For this table I ran SevenNet with SevenNet-l3i5+D3(BJ) on 6 crystals that contain zinc and took their shear modulus and volume per atom from the output. I added the mean atomic mass for comparison, but it comes straight from the formula rather than from the calculations.

```
crystal             shear modulus (GPa)  volume per atom (Å³)  mean atomic mass (u)
MgZnHgTe3 (C222_1)                 13.5                  32.1                112.18
ZnCdSe2 (P-4m2)                    14.6                  25.6                 83.93
MgZnSe2 (P3m1)                     15.0                  24.4                 61.91
HfZnO3 (C2/m)                      45.7                  12.5                 58.37
ZnSiO3 (Cm)                        48.5                  10.0                 28.29
MgZnF4 (I4_1md)                    40.9                  11.5                 27.61
```

There is a loose tendency for crystals with a larger volume per atom to have a lower shear modulus. HfZnO3 and MgZnF4 don't fit the trend. Although HfZnO3 has the larger volume per atom (12.5 Å³ versus 11.5 Å³), its shear modulus is higher: 45.7 GPa against 40.9 GPa. I get the highest shear modulus for ZnSiO3 (48.5 GPa) and the lowest shear modulus for MgZnHgTe3 (13.5 GPa).